The table below lists the electron affinity, band gap and surface energy of 10 films with (11-20) faces, calculated at the PBEsol level with VASP.

```
crystal          crystal structure   film  electron affinity (eV)  band gap (eV)  surface energy (J/m²)
MgZn2O3(11-20)                P3m1  9.7 Å                     4.1            1.6                    1.2
Al2BiAs(11-20)                P3m1  4.2 Å                     3.7            1.5                    0.4
ScAlP2(11-20)                 P3m1  8.0 Å                     3.7            1.4                    0.8
Zn4HgS5(11-20)                 R3m  7.7 Å                     4.1            1.8                    0.4
Mg3ZnS4(11-20)                R-3m  9.1 Å                     3.8            1.3                    0.9
ZnSiO3(11-20)                  R3m  7.8 Å                     4.4            2.7                    0.0
LiInS2(11-20)                  R3m  7.5 Å                     3.9            2.5                    0.4
CdSe(11-20)               wurtzite  4.3 Å                     3.8            2.2                    0.3
CaAlAs(11-20)                 P3m1  5.9 Å                     3.6            0.3                    0.7
MgZn2Se3(11-20)               P3m1  4.1 Å                     3.4            2.5                    0.4
```

Broadly, surface energy and band gap move in opposite directions: where the surface energy is higher, the band gap is usually smaller. Compare MgZn2O3(11-20) with CaAlAs(11-20): surface energy 1.2 J/m² against 0.7 J/m², band gap 1.6 eV against 0.3 eV. Here the higher surface energy comes with a larger band gap, contrary to the tendency. The 3 crystals that contain magnesium have a mean surface energy of 0.8 J/m², against 0.4 J/m² for the remainder. Of the crystals listed, MgZn2O3(11-20) has the highest surface energy (1.2 J/m²) and ZnSiO3(11-20) the lowest (0.0 J/m²).